## Table of minimum direct gaps for crystals that contain sulfur

For 13 crystals that contain sulfur, we calculated the minimum direct gaps with G0W0@PBE, using VASP 6.6.1. The results are collected in the table below. The relaxation of the structures was carried out with PBEsol, before the calculations reported here. Unlike the other columns, the mean atomic mass is simply worked out from the formula.

```
crystal    structure  minimum direct gap (eV)  mean atomic mass (u)
MgZnS2         P-4m2                     4.02                  38.5
KYSO            Pmm2                     3.23                  44.0
AlGa2InS6         R3                     1.98                  47.4
MgCdS2          P3m1                     3.18                  50.2
ZrHfSO3         Pmm2                     2.91                  58.3
HfTiS4           I-4                     3.38                  59.1
CdZnS2         P-4m2                     2.40                  60.5
MgZnHgS3        P3m1                     1.58                  64.4
MgHgS2        P6_3mc                     1.43                  72.3
ZrTiPb2S6       Amm2                     1.78                  74.6
KBiS2           R-3m                     2.52                  78.0
HfTiPb2S6       Amm2                     1.85                  83.3
CdHgS2         P-4m2                     0.72                  94.3
```

Of all entries, MgZnS2 has the largest minimum direct gap (4.02 eV), while CdHgS2 has the smallest (0.72 eV). In most cases, the crystal with the larger minimum direct gap has the lower mean atomic mass. Compare HfTiS4 and AlGa2InS6: HfTiS4 has a larger minimum direct gap, 3.38 eV against 1.98 eV, and still its mean atomic mass of 59.1 u is higher than the 47.4 u of AlGa2InS6. KBiS2 and MgZnHgS3 are another exception. KBiS2 has the larger minimum direct gap (2.52 eV against 1.58 eV), yet its mean atomic mass is higher than that of MgZnHgS3 (78.0 u against 64.4 u). For the 3 entries that contain mercury, the minimum direct gap averages 1.24 eV. The remaining entries average 2.73 eV.